# Crystals that contain copper and their calculated isotopically pure lattice thermal conductivity at 300 K, effective electron mass, effective hole mass and density

The following data cover 6 crystals that contain copper. For each crystal they give the isotopically pure lattice thermal conductivity at 300 K, effective electron mass, effective hole mass and density, calculated with r2SCAN in the unnamed code.

| crystal | lattice thermal conductivity at 300 K, single isotopes (W/(m K)) | electron mass (mₑ) | hole mass (mₑ) | density (g/cm³) |
|---|---|---|---|---|
| ZnCu2GeSe4 (I-4) | 6.34 | 0.1 | 0.15 | 5.5 |
| Cu2AgPSe4 (I-42m) | 0.89 | 0.1 | 0.20 | 5.6 |
| CuInS2 (P-4m2) | 10.10 | 0.1 | 0.22 | 4.7 |
| Zn2GaCuS4 (I-42m) | 15.95 | 0.2 | 0.54 | 4.3 |
| Zn2AlCuS4 (I-42m) | 12.30 | 0.2 | 0.78 | 3.8 |
| CuAsS2 (Pnma) | 2.86 | 0.4 | 0.96 | 4.3 |

Crystals with a higher isotopically pure lattice thermal conductivity at 300 K tend to have a lower density. The trend does not hold for CuInS2 relative to CuAsS2. The isotopically pure lattice thermal conductivity at 300 K is higher for CuInS2 (10.10 W/(m K)) than for CuAsS2 (2.86 W/(m K)). The density of CuInS2 (4.7 g/cm³) is nonetheless higher than that of CuAsS2 (4.3 g/cm³). Crystals that contain zinc number 3 in this table. Their mean isotopically pure lattice thermal conductivity at 300 K is 11.53 W/(m K), compared with 4.62 W/(m K) for the others. At 15.95 W/(m K), the isotopically pure lattice thermal conductivity at 300 K of Zn2GaCuS4 is the highest in the set. At 0.89 W/(m K), that of Cu2AgPSe4 is the lowest. The calculations do not establish that all of these crystals can be made. Several exist only as theoretical structures.